# Crystals that contain boron: band gaps

Listed: 14 crystals that contain boron, with their band gaps from HSE06@PBE calculations in GPAW. Structures: relaxed with PBE before these calculations. The mean atomic mass is not a calculated result. It follows from the formula.

```
crystal              band gap (eV)  mean atomic mass (u)
Ba3BAsO3 (P6_3/mmc)          2.307                    68
Pb2B2O5 (P-1)                3.861                    57
B2SbAs (P3m1)                1.186                    55
LuBO3 (R-3c)                 6.867                    47
GaBP2 (P3m1)                 1.072                    36
TaNbB2O8 (I-4m2)             4.954                    35
AlGaBP3 (C222_1)             1.900                    33
Ca3BAsO3 (P6_3/mmc)          2.923                    32
InB2N3 (Cm)                  3.495                    30
MgSnB2O6 (R-3)               5.393                    26
Al4GaBN6 (Cm)                4.762                    23
Al3BN4 (P3m1)                5.454                    18
B3PN2 (Imm2)                 1.661                    15
B6P (R-3m)                   3.213                    14
```

Mean atomic mass and band gap appear unrelated in these data. LuBO3 has the largest band gap in the table, 6.867 eV, and GaBP2 the smallest, 1.072 eV.